We ran r2SCAN calculations in the unnamed code for 9 crystals that contain titanium. The table shows the resulting volume per atom and formation energy. The mean atomic mass is not a calculated result. It follows from the formula.

```
crystal,structure,mean atomic mass (u),volume per atom (Å³),formation energy (eV/atom)
TiTaGe,P-62m,100.48,16.256,-0.527
TiNbMo,I4mm,78.91,16.710,-0.062
TiMoGe,I4/mmm,72.15,16.041,-0.460
TiTaSi2Ge2,C2,71.71,15.058,-0.368
Ti2SiGe,Pmmm,49.11,15.207,-0.493
TiV2N,P4/nmm,40.94,11.620,-1.003
Ti2NbC3,P-3m1,37.45,10.524,-0.952
Ti2O,CdI2 type,37.24,12.107,-1.991
Ti3VC4,I4/mmm,30.32,9.791,-0.928
```

Crystals with a larger volume per atom tend to have a higher mean atomic mass as well. The trend is not strict. For TiNbMo the volume per atom is 16.710 Å³, for TiTaGe it is 16.256 Å³. So TiNbMo has the larger volume per atom. But the mean atomic mass of TiNbMo (78.91 u) is lower than that of TiTaGe (100.48 u).